## Calculated minimum direct gap and effective electron mass of crystals that contain oxygen

I calculated the minimum direct gap and effective electron mass of 11 crystals that contain oxygen with PBE, using FLEUR MaX-R8.1, and put the results in the table below. The structures were relaxed beforehand with PBEsol, not with the method used for these values. The mean atomic mass isn't a calculated result. It follows directly from the formula.

```
crystal,mean atomic mass (u),minimum direct gap (eV),electron mass (mₑ)
ScInBi2O6 (R-3),67.4,2.902,0.55
LuYO3 (I4/mcm),62.4,1.888,1.07
ZrO2 (fluorite),41.1,3.846,0.78
MgGeO3 (Pnma),29.0,3.151,0.39
KLaSn2O6 (P4/mmm),51.1,2.091,0.21
LaYO3 (P3m1),55.2,4.438,1.05
Ba2ZrPbO6 (Fm-3m),66.9,2.438,0.37
GeSb2O6 (P-31m),45.8,1.961,0.48
LuAlO3 (P6_3/mmc),50.0,3.910,0.37
BaSb2O6 (P-31m),53.0,3.295,0.44
Li2VSbO6 (R-3),28.3,2.017,1.20
```

As far as I can tell, the minimum direct gap doesn't follow the effective electron mass here, in either direction. With an effective electron mass of 1.07 mₑ for LuYO3 and 1.05 mₑ for LaYO3, the two are close, yet the minimum direct gap comes out at 1.888 eV and 4.438 eV. I get the largest effective electron mass for Li2VSbO6, 1.20 mₑ, and the smallest effective electron mass for KLaSn2O6, 0.21 mₑ.